Using PBEsol in VASP, we obtained the effective electron mass and band gap of 10 crystals that contain oxygen. The table shows them.

| crystal | electron mass (mₑ) | band gap (eV) |
|---|---|---|
| BaSrZrHfO6 (R-3m) | 0.5 | 3.36 |
| Zr2HfSiO8 (Cm) | 0.9 | 3.56 |
| TaNb2PO10 (P4mm) | 0.4 | 0.46 |
| LaSc3O6 (P3m1) | 1.2 | 3.23 |
| SrMgZrHfO6 (Pmm2) | 0.4 | 2.84 |
| BaLaScO4 (I4mm) | 0.6 | 2.89 |
| KNa5Au2O2 (I4/mmm) | 0.3 | 0.89 |
| ScAl2BiO6 (R32) | 0.5 | 2.44 |
| ZrSnO4 (C2) | 0.8 | 2.66 |
| LaYAu2O4 (P-3m1) | 0.5 | 2.61 |

Band gap and effective electron mass mostly rise together. A larger band gap usually comes with a larger effective electron mass. Compare BaSrZrHfO6 with ZrSnO4. The band gap of BaSrZrHfO6 is larger, at 3.36 eV against 2.66 eV. But its effective electron mass is smaller, at 0.5 mₑ against 0.8 mₑ.

SrMgZrHfO6 and ScAl2BiO6 form another counterexample. The band gap of SrMgZrHfO6 is larger (2.84 eV against 2.44 eV), while its effective electron mass is smaller (0.4 mₑ against 0.5 mₑ). On average, the band gap is 3.25 eV for the 3 crystals that contain hafnium. For the rest, it is 2.17 eV.